Density of states near the Fermi level and net spin moment per atom for films with (110) faces

Below are the density of states near the Fermi level and net spin moment per atom of 14 films with (110) faces, as calculated using PBEsol in GPAW.

\begin{tabular}{lrrrr}
\hline
crystal & crystal structure & film & DOS within 0.2 eV of the Fermi level (states/eV per atom) & net moment per atom (μB) \\
\hline
Ni(110) & fcc & 12.2 Å & 1.71 & 0.656 \\
NiPd(110) & P4/mmm & 9.4 Å & 1.63 & 0.567 \\
Co3Ni(110) & P4/mmm & 6.9 Å & 1.19 & 1.488 \\
Mn2AuIr(110) & P4/mmm & 5.9 Å & 1.08 & 2.030 \\
Fe3Pd(110) & Fm-3m & 6.2 Å & 1.01 & 2.216 \\
FeCo2NiB2(110) & Fmm2 & 3.6 Å & 0.98 & 0.852 \\
Fe2NiPt3(110) & – & 11 Å, Ni at the surface & 0.78 & 1.266 \\
MnNi2Sb(110) & Heusler & 4.2 Å & 0.75 & 1.195 \\
MnCo2Ge(110) & Heusler & 8.0 Å & 0.71 & 1.113 \\
MnInNi2(110) & Heusler & 8.4 Å & 0.68 & 1.078 \\
Al2Fe3Co5(110) & – & 10 Å, Al at the surface & 0.58 & 1.425 \\
MnAu2(110) & I4/mmm & 7.1 Å & 0.52 & 1.404 \\
MnAl2Pt3(110) & – & 13 Å, Mn at the surface & 0.49 & 0.705 \\
Zn2FeO3(110) & – & 9 Å, Fe at the surface & 0.38 & 0.673 \\
\hline
\end{tabular}

The density of states near the Fermi level shows no clear dependence on the net spin moment per atom in these results. At the top of the range for net spin moment per atom is Fe3Pd(110), with 2.216 μB. At the bottom is NiPd(110), with 0.567 μB.